**Table of maximum zone-centre phonon frequency without LO shift and c-axis product of resistivity and mean free path for crystals of two elements**

Listed here are 10 crystals of two elements with their maximum zone-centre phonon frequency without LO shift and c-axis product of resistivity and mean free path, calculated at the PBEsol level using the unnamed plane-wave code.

| crystal | max. phonon at Γ, no LO shift (cm⁻¹) | c-axis product of resistivity and mean free path (×10⁻¹⁶ Ω m²) |
|---|---|---|
| BaSi2 (CdI2 type) | 417.7 | 25.64 |
| Ti2In (P6_3/mmc) | 274.6 | 5.93 |
| NbMo3 (P4/mmm) | 272.4 | 7.58 |
| AgMo3 (P4/mmm) | 255.6 | 14.41 |
| AgRh3 (P4/mmm) | 252.2 | 8.22 |
| TiCu (P3m1) | 243.9 | 20.60 |
| NbRu2 (I4/mmm) | 233.7 | 15.11 |
| Zr3Sn (I4/mmm) | 200.4 | 14.88 |
| TaRe2 (CdI2 type) | 196.3 | 6.80 |
| GaAg (WC type) | 186.2 | 10.22 |

The maximum zone-centre phonon frequency without LO shift ranges from 186.2 cm⁻¹ for GaAg to 417.7 cm⁻¹ for BaSi2. Sorting the crystals by c-axis product of resistivity and mean free path does not bring their maximum zone-centre phonon frequencies without LO shift into any recognizable pattern.